This table contains 12 crystals of three elements together with their minimum direct gap, minimum optical phonon frequency, maximum zone-centre phonon frequency without LO shift and lattice thermal conductivity at 300 K, each calculated with r2SCAN as implemented in the unnamed plane-wave code.

```json
[
  {"crystal": "In5As4P (Imm2)", "minimum direct gap (eV)": 0.24, "min. optical phonon at Γ (cm⁻¹)": 46.67, "max. phonon at Γ, no LO shift (cm⁻¹)": 311.80, "lattice thermal conductivity at 300 K (W/(m K))": 24.42},
  {"crystal": "Cd2HgSe3 (P3m1)", "minimum direct gap (eV)": 0.30, "min. optical phonon at Γ (cm⁻¹)": 22.21, "max. phonon at Γ, no LO shift (cm⁻¹)": 187.88, "lattice thermal conductivity at 300 K (W/(m K))": 1.60},
  {"crystal": "YTaO4 (C2/c)", "minimum direct gap (eV)": 4.82, "min. optical phonon at Γ (cm⁻¹)": 114.45, "max. phonon at Γ, no LO shift (cm⁻¹)": 820.44, "lattice thermal conductivity at 300 K (W/(m K))": 5.46},
  {"crystal": "Al3Sb2P (Imm2)", "minimum direct gap (eV)": 1.19, "min. optical phonon at Γ (cm⁻¹)": 71.58, "max. phonon at Γ, no LO shift (cm⁻¹)": 413.03, "lattice thermal conductivity at 300 K (W/(m K))": 37.94},
  {"crystal": "Ga5InN6 (P3m1)", "minimum direct gap (eV)": 1.19, "min. optical phonon at Γ (cm⁻¹)": 62.87, "max. phonon at Γ, no LO shift (cm⁻¹)": 736.42, "lattice thermal conductivity at 300 K (W/(m K))": 92.03},
  {"crystal": "GeSn3O8 (C2/m)", "minimum direct gap (eV)": 1.76, "min. optical phonon at Γ (cm⁻¹)": 124.61, "max. phonon at Γ, no LO shift (cm⁻¹)": 783.67, "lattice thermal conductivity at 300 K (W/(m K))": 26.60},
  {"crystal": "Cd4SeS3 (Pmm2)", "minimum direct gap (eV)": 1.33, "min. optical phonon at Γ (cm⁻¹)": 41.05, "max. phonon at Γ, no LO shift (cm⁻¹)": 287.58, "lattice thermal conductivity at 300 K (W/(m K))": 9.16},
  {"crystal": "Ga3Sb2P (Imm2)", "minimum direct gap (eV)": 0.51, "min. optical phonon at Γ (cm⁻¹)": 59.79, "max. phonon at Γ, no LO shift (cm⁻¹)": 350.76, "lattice thermal conductivity at 300 K (W/(m K))": 22.08},
  {"crystal": "Ba2Nb2O7 (C2/m)", "minimum direct gap (eV)": 4.82, "min. optical phonon at Γ (cm⁻¹)": 56.26, "max. phonon at Γ, no LO shift (cm⁻¹)": 890.25, "lattice thermal conductivity at 300 K (W/(m K))": 1.89},
  {"crystal": "Al2In3Sb5 (I-4m2)", "minimum direct gap (eV)": 0.70, "min. optical phonon at Γ (cm⁻¹)": 37.49, "max. phonon at Γ, no LO shift (cm⁻¹)": 318.21, "lattice thermal conductivity at 300 K (W/(m K))": 11.51},
  {"crystal": "ZnBeSe2 (Pmn2_1)", "minimum direct gap (eV)": 2.91, "min. optical phonon at Γ (cm⁻¹)": 69.06, "max. phonon at Γ, no LO shift (cm⁻¹)": 534.57, "lattice thermal conductivity at 300 K (W/(m K))": 17.81},
  {"crystal": "Zn3CdSe4 (Pmm2)", "minimum direct gap (eV)": 1.54, "min. optical phonon at Γ (cm⁻¹)": 46.75, "max. phonon at Γ, no LO shift (cm⁻¹)": 222.46, "lattice thermal conductivity at 300 K (W/(m K))": 7.82}
]
```

A larger minimum direct gap is mostly accompanied by a higher maximum zone-centre phonon frequency without LO shift in this table. Zn3CdSe4 and Ga3Sb2P do not follow this trend. Zn3CdSe4 has the larger minimum direct gap (1.54 eV against 0.51 eV), but its maximum zone-centre phonon frequency without LO shift is lower (222.46 cm⁻¹ against 350.76 cm⁻¹).